The table lists the formation energy, volume per atom and net spin moment per atom of 7 crystals that contain aluminium, calculated with PBE in VASP.

```
crystal	formation energy (eV/atom)	volume per atom (Å³)	net moment per atom (μB)
YTi2Al3O9 (Cmmm)	-2.603	9.99	0.133
Zr6Al16Fe7 (Fm-3m)	-0.454	15.32	0.053
Zn6Al4Co3 (P6_3/mmc)	-0.202	13.91	0.000
TaAlNi (Amm2)	-0.420	14.14	0.000
Ti10Al4NiSb (I422)	-0.278	16.83	0.000
CaAl6Ga3Co2 (P6/mmm)	-0.342	17.35	0.000
Ca3Al2FeSi3 (P6_3/mmc)	-0.305	21.64	0.000
```

Across the table, a larger net spin moment per atom generally occurs with a lower formation energy. The highest formation energy in the table belongs to Zn6Al4Co3 (-0.202 eV/atom), the lowest formation energy to YTi2Al3O9 (-2.603 eV/atom).

With PBE, calculated volumes are usually a little too large. The densities are correspondingly a little too low.